## Table of maximum shift of a host atom and outward shift of the neighbours for point defects in crystals that contain oxygen

Listed here are 19 point defects in crystals that contain oxygen with their maximum shift of a host atom and outward shift of the neighbours. The values come from calculations with r2SCAN, run in the unnamed plane-wave code.

```
crystal	crystal structure	defect	max. shift of a host atom (Å)	mean outward shift of neighbours (Å)
Ba2TaBiO6	R-3	Ta-on-Ba antisite, cell of 40 atoms	0.91	-0.84
Sr3Ir2O7	Ccce	O vacancy (site 1 of 3), cell of 47 atoms	0.32	-0.32
AlCuO2	P6_3/mmc	O vacancy, −2.4% biaxial strain in the (0001) plane, cell of 31 atoms	0.34	-0.09
MgZnO2	Pmc2_1	O vacancy (site 1 of 2), cell of 31 atoms	0.26	-0.09
Al3GaO6	R3	O vacancy (site 1 of 2), cell of 39 atoms	0.51	-0.07
AlGa3O6	R3	O vacancy (site 2 of 2), cell of 39 atoms	0.47	-0.07
Mg4ZrHfO8	C2/m	Hf-on-Mg antisite (4-fold site), cell of 28 atoms	0.21	-0.05
TaGa2SbO8	Cmmm	O vacancy (next to 1 Ga, 1 Sb and 1 Ta), cell of 23 atoms	0.45	-0.01
Si3GeO8	Cmmm	O vacancy (site 3 of 3), cell of 47 atoms	0.17	0.00
Zr4O	R-3	O vacancy (site 1 of 2), cell of 29 atoms	0.04	0.01
MgVO2	C2/m	V vacancy, cell of 31 atoms	0.12	0.09
Ba2SrTi3O9	Pm	O vacancy (site 1 of 9), cell of 29 atoms	0.23	0.11
Rb2SnO2	P2_12_12_1	Rb vacancy (4-fold site), cell of 39 atoms	0.42	0.12
TaAlO4	Pbcn	Ta-on-Al antisite, cell of 48 atoms	0.26	0.12
Ti2O3	R-3c	Ti vacancy, cell of 39 atoms	0.17	0.12
SrTiO3	I4/mcm	Sr-on-Ti antisite, cell of 40 atoms	0.79	0.25
NiSbO3	R3	Sb vacancy (site 1 of 2), cell of 39 atoms	0.38	0.27
BaTiO3	Cmm2	O vacancy (5-fold site), +2.4% biaxial strain in the (110) plane, cell of 39 atoms	0.35	0.35
Na6S5O	P31m	Na vacancy (11-fold site), cell of 35 atoms	0.73	0.69
```

Across these crystals, maximum shifts of a host atom and outward shifts of the neighbours vary without evident connection. Averaged over the 3 crystals that contain tantalum, the outward shift of the neighbours is -0.24 Å, against 0.08 Å for the rest.